# Computed outward shift of the neighbours and density of states near the Fermi level of point defects in crystals that contain tungsten

Using the unnamed code with r2SCAN, we calculated the outward shift of the neighbours and density of states near the Fermi level of 10 point defects in crystals that contain tungsten, and the results are collected in the table.

```
crystal     crystal structure                                                                  defect  mean outward shift of neighbours (Å)  DOS within 0.4 eV of the Fermi level (states/eV per atom)
Ta4WMo5                P4/mmm                              Mo vacancy (site 1 of 3), cell of 39 atoms                                 -0.02                                                        0.6
W2MoSi4Ge2               Fmm2  Ge-on-Si antisite (next to 1 Ge, 3 Mo, 4 Si and 2 W), cell of 27 atoms                                  0.02                                                        0.1
W2MoN3                    R32                                             N vacancy, cell of 23 atoms                                 -0.03                                                        0.4
WP2                      C2/m                               P vacancy (6-fold site), cell of 35 atoms                                 -0.01                                                        0.4
W3MoSi8                  P2/m                               W vacancy (site 2 of 2), cell of 23 atoms                                 -0.05                                                        0.1
TaW5Mo2                    Pm                W vacancy (next to 1 Mo, 1 Ta and 6 W), cell of 31 atoms                                 -0.03                                                        0.5
TiWSi3C5                 P3m1                      C vacancy (next to 3 Si and 1 W), cell of 39 atoms                                 -0.13                                                        0.3
Ti4Al2WC3                 R3m                              Ti vacancy (site 3 of 4), cell of 39 atoms                                  0.08                                                        0.5
TaWSi4                   C2/m                                             W vacancy, cell of 35 atoms                                 -0.04                                                        0.3
TiNbAl12W2             I4/mmm                                      Ti-on-W antisite, cell of 32 atoms                                 -0.01                                                        0.2
```

Values of outward shift of the neighbours range from -0.13 Å for the C vacancy in TiWSi3C5 up to 0.08 Å for the Ti vacancy in Ti4Al2WC3. Here, outward shift of the neighbours and density of states near the Fermi level show no consistent connection. Splitting the table, the 4 crystals that contain silicon average -0.05 Å in outward shift of the neighbours, while the others average 0.00 Å.